# Calculated Poisson's ratio, density, mean nearest-neighbour distance and estimated Vickers hardness for crystals that contain arsenic

This table holds Poisson's ratio, density, mean nearest-neighbour distance and estimated Vickers hardness for 17 crystals that contain arsenic, each obtained from PET-OMat-S calculations run in UPET.

```
crystal	structure	Poisson's ratio	density (g/cm³)	mean nearest-neighbour distance (Å)	estimated Vickers hardness (GPa)
AlGa2InSb3As	Cm	0.264	5.0	2.62	3.88
GaAlAs2	Pmn2_1	0.241	4.3	2.48	5.96
Al2GaInSb2As2	Pm	0.259	4.6	2.58	4.37
Al3GaSbAs3	R3m	0.247	4.1	2.52	5.46
AlGa3SbAs3	Pm	0.237	4.8	2.51	5.32
Al2Ga2Sb3As	Fmm2	0.244	4.6	2.58	4.64
AlGa2AsP2	Imm2	0.241	3.9	2.40	6.82
Al3In5Sb6As2	Pm	0.275	5.0	2.68	3.44
Al3AsP2	Imm2	0.260	2.8	2.40	6.65
Al5GaAs3N3	P3m1	0.290	4.0	2.10	6.81
AlInAs2	P-4m2	0.268	4.6	2.54	4.72
Ga5InAs5P	Cm	0.245	5.0	2.47	5.40
Ga3In2SbAs4	Cm	0.258	5.2	2.54	4.45
GaIn2As2P	Imm2	0.266	5.0	2.51	4.58
In4SbAsP2	I-42m	0.281	5.0	2.64	3.73
Al3GaB2As4P2	Cm	0.254	3.9	2.22	7.61
GaIn4SbAs4	Imm2	0.269	5.3	2.63	3.90
```

Crystals with a larger mean nearest-neighbour distance mostly have a lower estimated Vickers hardness. Counterexample: Al2Ga2Sb3As, mean nearest-neighbour distance 2.58 Å, estimated Vickers hardness 4.64 GPa, against Ga3In2SbAs4, mean nearest-neighbour distance 2.54 Å, estimated Vickers hardness 4.45 GPa. The mean nearest-neighbour distance is larger for Al2Ga2Sb3As, the estimated Vickers hardness higher.